**Table of maximum atomic spin moment and gap between filled and empty levels for point defects in crystals that contain silicon**

Using VASP 6.6.1 with r2SCANh, we calculated the maximum atomic spin moment and gap between filled and empty levels of 6 point defects in crystals that contain silicon. The table summarises these values. The crystal structures used here had been relaxed beforehand with r2SCAN.

```
crystal    crystal structure                                      defect  max. spin moment of an atom (μB)  gap between filled and empty levels (eV)
In2Si2O7                C2/m                  Zn-doped, cell of 33 atoms                             0.178                                      0.00
Si2GeN4                  R3m                   C-doped, cell of 28 atoms                             0.358                                      0.00
Si5SnN8                   Pm                  In-doped, cell of 28 atoms                             0.480                                      0.59
BaTiSi3O9              P-6c2           Ti interstitial, cell of 29 atoms                             2.259                                      0.63
Si3Ge3N8                  P3  Ge vacancy (site 1 of 2), cell of 27 atoms                             0.691                                      1.02
MgZnSiO4                  Cm                  Ga-doped, cell of 28 atoms                             0.715                                      1.22
```

Crystals with a larger maximum atomic spin moment mostly have a larger gap between filled and empty levels as well, although this is a tendency rather than a strict rule. An exception appears with the Ti interstitial in BaTiSi3O9 and the Ge vacancy in Si3Ge3N8. The gap between filled and empty levels of the Ti interstitial in BaTiSi3O9 is smaller (0.63 eV, against 1.02 eV for the Ge vacancy in Si3Ge3N8), even though the Ti interstitial in BaTiSi3O9 has the larger maximum atomic spin moment (2.259 μB, against 0.691 μB).